### Films with (11-20) faces that contain oxygen: calculated band gap and electron affinity

Calculations with PBE in Quantum ESPRESSO provide the band gap and electron affinity of the 11 films with (11-20) faces that contain oxygen compiled below.

```
crystal           crystal structure    film  band gap (eV)  electron affinity (eV)
TeO3(11-20)                    R-3c   5.1 Å          0.875                     7.8
Li2TaSbO6(11-20)                R-3   7.8 Å          2.119                     5.0
Li2IrReO6(11-20)                R-3   5.1 Å          0.403                     4.5
AlInO3(11-20)                   R3m   9.8 Å          1.308                     4.4
InCuO2(11-20)                  R-3m  10.1 Å          0.195                     4.4
Mg3ZnO4(11-20)                 P3m1   6.6 Å          2.370                     3.1
MgSiO3(11-20)                   R3c   7.3 Å          3.607                     3.0
ScAlO3(11-20)                   R3c   7.7 Å          3.699                     2.9
LiAlO2(11-20)                  R-3m   7.1 Å          3.253                     2.4
La3LuO6(11-20)                 P3m1   5.8 Å          2.468                     1.4
RbClO3(11-20)                   R3m   6.1 Å          5.314                     1.2
```

In most cases, the band gap is smaller where the electron affinity is larger. Li2TaSbO6(11-20) and InCuO2(11-20) depart from this tendency. Li2TaSbO6(11-20) has the larger electron affinity (5.0 eV against 4.4 eV), yet its band gap (2.119 eV) is larger than that of InCuO2(11-20) (0.195 eV). Another exception is found in MgSiO3(11-20) relative to La3LuO6(11-20): the electron affinity is larger for MgSiO3(11-20) (3.0 eV versus 1.4 eV), whereas the band gap is larger for MgSiO3(11-20) (3.607 eV versus 2.468 eV).